I calculated the electron affinity and ionisation energy for 8 single layers with MS2, using VASP, and put the results in the table below. Before these calculations, the structures had been relaxed with r2SCAN, which is another method.

```
crystal	electron affinity (eV)	ionisation energy (eV)
GaTe	3.772	5.5
GaInTe2	3.834	5.5
InTe	3.848	5.6
Pt3Se2S4	4.369	6.3
GaIn3Se3S	4.473	6.1
ZrPt2Se2S4	4.671	6.1
Zr2PtSe2S4	4.902	6.3
Zr3Se2S4	5.183	6.4
```

Going up in electron affinity, the ionisation energy mostly goes up as well: a larger electron affinity tends to come with a higher ionisation energy. A case that breaks the pattern is ZrPt2Se2S4. Its electron affinity is larger than that of Pt3Se2S4 (4.671 eV vs. 4.369 eV), and still its ionisation energy is lower, 6.1 eV against 6.3 eV for Pt3Se2S4. Split the table by whether the crystals contain sulfur: the 5 that do average 6.2 eV in ionisation energy, the others 5.5 eV.